Calculated effective electron mass and mean nearest-neighbour distance of 10 crystals of space group C2/m are given below. Method: r2SCAN. Program: VASP.

```
crystal     electron mass (mₑ)  mean nearest-neighbour distance (Å)
In4GeO8                   0.23                                 2.01
SiGe3O8                   0.31                                 1.82
In2SiGeO7                 0.32                                 1.76
AlB5O                     0.36                                 1.65
HfPt2SnS8                 0.38                                 2.43
CdCu2SnO4                 0.47                                 1.92
Lu2Si2O7                  0.48                                 1.73
Sr2SO5                    0.53                                 1.78
Sc2Al3InN6                0.60                                 2.15
NaCu7O4                   1.33                                 1.86
```

Of the crystals listed, HfPt2SnS8 has the largest mean nearest-neighbour distance and AlB5O the smallest. No clear connection between effective electron mass and mean nearest-neighbour distance is apparent here.